# Point defects in crystals that contain tellurium, with calculated maximum shift of a host atom and defect formation energy

Calculated data: maximum shift of a host atom and defect formation energy of 9 point defects in crystals that contain tellurium. Method: PET-OMat-S+D3(BJ). Program: UPET.

| crystal | crystal structure | defect | max. shift of a host atom (Å) | defect formation energy (eV) |
|---|---|---|---|---|
| HgZnTe2 | R3m | Zn vacancy, +2.4% biaxial strain in the (0001) plane, cell of 27 atoms | 0.416 | 1.699 |
| Ga2TeSe | P6_3mc | Ga interstitial, cell of 33 atoms | 0.257 | 0.830 |
| Ga4Te2SeS | P3m1 | S-on-Te antisite (site 2 of 2), cell of 32 atoms | 0.097 | -0.900 |
| Ga4TeSe2S | P3m1 | Se-on-Te antisite, cell of 32 atoms | 0.049 | -0.735 |
| GaIn3TeSe3 | P3m1 | In vacancy (site 1 of 3), cell of 31 atoms | 1.306 | 2.220 |
| Sb2Te2Se | R3m | Sb-on-Te antisite (3-fold site), cell of 35 atoms | 0.120 | 0.357 |
| GaCuTe2 | I-42d | Te-on-Cu antisite, cell of 32 atoms | 1.344 | 2.003 |
| In4Te2SeS | P3m1 | In vacancy (site 1 of 4), cell of 31 atoms | 1.272 | 2.529 |
| Te | P3_121 | Te vacancy, cell of 26 atoms | 0.289 | 0.802 |

For defect formation energy, the top value is 2.529 eV, for the In vacancy in In4Te2SeS. The bottom value is -0.900 eV, for the S-on-Te antisite in Ga4Te2SeS. The maximum shift of a host atom follows the defect formation energy in most cases. A higher defect formation energy tends to mean a larger maximum shift of a host atom. Compare the In vacancy in In4Te2SeS with the Te-on-Cu antisite in GaCuTe2. The In vacancy in In4Te2SeS has the higher defect formation energy (2.529 eV against 2.003 eV), but its maximum shift of a host atom is smaller (1.272 Å against 1.344 Å).

Defects: neutral. Reference for exchanged atoms: the pure elements.